# Comparing substitution energy and maximum gap near the Fermi level across tellurium-doped crystals

For this part of the report we calculated the substitution energy and maximum gap near the Fermi level of 15 tellurium-doped crystals using PBEsol in Quantum ESPRESSO 7.5, and the results are collected in the table.

| crystal | crystal structure | defect | substitution energy (eV) | max. gap near the Fermi level (eV) |
|---|---|---|---|---|
| Li3ClO | Pm-3m | Te-doped, cell of 40 atoms | 3.84 | 3.807 |
| NaCl | Immm | Te-doped, +0.75% biaxial strain in the (110) plane, cell of 32 atoms | 4.11 | 3.059 |
| KBr | CsCl type | Te-doped, cell of 32 atoms | 3.36 | 2.994 |
| Na2HCl | R-3m | Te-doped, −0.8% biaxial strain in the (0001) plane, cell of 28 atoms | 4.17 | 2.970 |
| KI | Immm | Te-doped, −2.25% biaxial strain in the (110) plane, cell of 32 atoms | 2.85 | 2.939 |
| B6As | R-3m | Te-doped, cell of 28 atoms | 2.92 | 2.095 |
| Cs2IF | P4/mbm | Te-doped, cell of 32 atoms | 2.40 | 2.038 |
| Mg4AsCl5 | P-62m | Te-doped, cell of 30 atoms | 3.15 | 1.678 |
| Ca6As2Br3Cl3 | P-4m2 | Te-doped, cell of 28 atoms | 2.84 | 1.442 |
| CsICl2 | R-3m | Te-doped, cell of 32 atoms | 1.26 | 1.285 |
| Cs2AgSbCl6 | Fm-3m | Te-doped, cell of 30 atoms | 2.67 | 0.861 |
| VCu3Se4 | P-43m | Te-doped, cell of 32 atoms | 0.61 | 0.763 |
| PtSnS | P2_13 | Te-doped, cell of 24 atoms | 0.97 | 0.506 |
| Cs2PdBr4 | P4/mmm | Te-doped, cell of 28 atoms | 2.30 | 0.405 |
| AlGaSbAs | R3m | Te-doped, cell of 28 atoms | 0.80 | 0.357 |

Most of the time, the crystals whose substitution energy is higher are also the ones whose maximum gap near the Fermi level is larger. One case that goes against this is Te-doped Na2HCl compared with Te-doped Li3ClO. With a substitution energy of 4.17 eV against 3.84 eV, Te-doped Na2HCl has the higher substitution energy, but its maximum gap near the Fermi level of 2.970 eV is smaller than the 3.807 eV of Te-doped Li3ClO.